## Mean nearest-neighbour distance and minimum direct gap of crystals of three elements

The mean nearest-neighbour distance and minimum direct gap of 7 crystals of three elements in this table come from AM05 calculations in Quantum ESPRESSO.

| crystal | structure | mean nearest-neighbour distance (Å) | minimum direct gap (eV) |
|---|---|---|---|
| CsNaS | P4/nmm | 3.1004 | 2.631 |
| Ca3SbAs | Pm-3m | 2.9418 | 0.396 |
| Y2SO2 | P-3m1 | 2.3712 | 3.323 |
| Lu2SO2 | P-3m1 | 2.2960 | 3.097 |
| Sc2GaN3 | P-3m1 | 2.1845 | 1.948 |
| SrHfO3 | I4/mcm | 2.1788 | 4.234 |
| SrTiO3 | P4mm | 2.0691 | 2.339 |

Here the minimum direct gap says little about the mean nearest-neighbour distance. Minimum direct gap ranges from 0.396 eV for Ca3SbAs to 4.234 eV for SrHfO3. 4 crystals here contain oxygen. Their minimum direct gap averages 3.248 eV, against 1.658 eV for the others.